The table lists formation energy and mean nearest-neighbour distance for 6 crystals of space group Cm that contain germanium. All values were calculated with PBEsol in the unnamed code.

| crystal | formation energy (eV/atom) | mean nearest-neighbour distance (Å) |
|---|---|---|
| Si7Ge4C | 0.18 | 2.23 |
| W5Si6Ge4 | -0.26 | 2.61 |
| Si7Ge4Pb | 0.12 | 2.39 |
| VW2SiGe5 | -0.16 | 2.62 |
| Ge2BiSbSe5 | -0.24 | 2.66 |
| ZrSi2Ge3 | -0.03 | 2.45 |

As a rule, a higher formation energy goes with a smaller mean nearest-neighbour distance. Some crystals may not follow it. One exception is VW2SiGe5 compared with W5Si6Ge4. The formation energy of VW2SiGe5 is higher (-0.16 eV/atom against -0.26 eV/atom). Its mean nearest-neighbour distance, 2.62 Å, is still larger than the 2.61 Å of W5Si6Ge4. Formation energy spans from -0.26 eV/atom for W5Si6Ge4 to 0.18 eV/atom for Si7Ge4C. So Si7Ge4C has the highest formation energy and W5Si6Ge4 the lowest formation energy.